**Band gaps of crystals of space group Pm-3m that contain chlorine**

The table below gives the calculated band gaps of 10 crystals of space group Pm-3m that contain chlorine, obtained with HSE06@PBE in GPAW. Relaxation of the structures had been done with PBEsol ahead of these runs. The mean atomic mass follows from the formula alone and needs no calculation.

```
crystal,mean atomic mass (u),band gap (eV)
Li3AgCl4,34,3.23
Na3ClO,24,3.67
Li4I3Cl,55,5.15
Cs3NaCl4,70,5.35
Na4ICl3,41,5.65
Cs4Cl3F,82,6.32
Rb4Cl3F,58,6.47
K4Cl3F,35,6.80
Na4Cl3F,27,6.88
Li4Cl3F,19,7.30
```

Across these crystals, the band gap shows no clear trend with the mean atomic mass.